All formation energy and mean nearest-neighbour distance values for the 9 crystals of space group P-3m1 below were calculated in GPAW at the WC level.

| crystal | formation energy (eV/atom) | mean nearest-neighbour distance (Å) |
|---|---|---|
| Cu3Pt2 | 0.146 | 2.47 |
| Rb2PtSi2 | 0.041 | 2.69 |
| Mg3Bi2 | -0.261 | 2.96 |
| CsAu3S2 | -0.438 | 2.57 |
| YIn2N3 | -0.509 | 2.36 |
| YGa2N3 | -0.622 | 2.21 |
| SrAg2S2 | -0.919 | 2.68 |
| YAl2N3 | -1.289 | 2.14 |
| ZnCd2F6 | -2.129 | 2.20 |

There is a general tendency for the formation energy to be higher in crystals whose mean nearest-neighbour distance is larger. The tendency does not hold for every pair. Mg3Bi2 has the larger mean nearest-neighbour distance (2.96 Å against 2.47 Å for Cu3Pt2), yet its formation energy of -0.261 eV/atom is lower than that of Cu3Pt2, at 0.146 eV/atom. The mean nearest-neighbour distance increases step by step along the series YAl2N3 2.14 Å, YGa2N3 2.21 Å, YIn2N3 2.36 Å.